### Data on crystals that contain magnesium: elastic constant C44 and bulk modulus

For 20 crystals that contain magnesium, the elastic constant C44 and bulk modulus were calculated with SevenNet-0 using SevenNet 0.13.0, and the results are given below.

| crystal | structure | C44 (GPa) | bulk modulus (GPa) |
|---|---|---|---|
| Mg6CdO7 | I4/mmm | 83 | 149 |
| MgZrCdGeO6 | R3 | 75 | 165 |
| Ca3MgO4 | P4/mmm | 72 | 108 |
| MgScGaO4 | R3m | 65 | 149 |
| MgMnO3 | R-3 | 58 | 148 |
| MgTiB2O6 | R-3 | 51 | 127 |
| MgPtO2 | R-3m | 45 | 92 |
| MgZnGeSnO6 | R3 | 36 | 141 |
| Mg3ZnSe4 | Pm-3m | 36 | 68 |
| Mg2Zn3O5 | R3m | 36 | 123 |
| Mg2GaCuS4 | I-42m | 32 | 62 |
| Mg2Cu3O5 | I-4m2 | 30 | 105 |
| Ba3CaMg2B3O9F3 | R3 | 25 | 74 |
| MgSiAs2 | I-42d | 23 | 59 |
| MgCuO2 | P3m1 | 20 | 109 |
| Mg3HgS4 | P3m1 | 17 | 51 |
| Mg3TeS2 | P3m1 | 14 | 43 |
| Mg4TeSeS2 | R3m | 14 | 45 |
| MgZnCd3Te5 | R3m | 10 | 36 |
| Mg3Bi2 | Pn-3m | 5 | 24 |

MgZrCdGeO6 has the highest bulk modulus, 165 GPa, while Mg3Bi2 has the lowest, 24 GPa. The bulk modulus and the elastic constant C44 tend to rise together: a higher bulk modulus usually goes with a higher elastic constant C44. Compare MgCuO2 and Mg3ZnSe4: the bulk modulus is 109 GPa for MgCuO2 and 68 GPa for Mg3ZnSe4, while the elastic constant C44 is 20 GPa and 36 GPa. So the crystal with the higher bulk modulus here has the lower elastic constant C44.